## Computed transverse speed of sound and mean nearest-neighbour distance for a set of crystals of space group P3m1

This entry collects the transverse speed of sound and mean nearest-neighbour distance of 12 crystals of space group P3m1. The values are results of MACE-MPA-0 calculations performed with MACE.

```
crystal     transverse speed of sound (km/s)  mean nearest-neighbour distance (Å)
Al3PN2                                   4.8                               1.9733
V2Si3C5                                  4.4                               1.9116
ZrNbWC3                                  4.1                               2.2328
Ti2NbSiC4                                3.5                               2.0059
ZrHfSnO6                                 3.4                               2.2057
MgGeAsN                                  2.9                               2.0710
AlNiCu2                                  2.7                               2.4897
TiNb2GeC4                                2.4                               2.0146
MgZn4Cd3O8                               2.3                               2.0304
Zn2CdHgS4                                2.0                               2.4322
InCoCu                                   1.7                               2.5733
TiTaCo                                   1.7                               2.5796
```

- The mean nearest-neighbour distance ranges from 1.9116 Å for V2Si3C5 to 2.5796 Å for TiTaCo.
- In general, a higher transverse speed of sound is accompanied by a smaller mean nearest-neighbour distance, though the relation is not strict.
- Compare ZrNbWC3 and TiNb2GeC4: the transverse speed of sound is higher for ZrNbWC3 (4.1 km/s against 2.4 km/s), whereas the mean nearest-neighbour distance of ZrNbWC3 is larger (2.2328 Å against 2.0146 Å). This does not follow the tendency.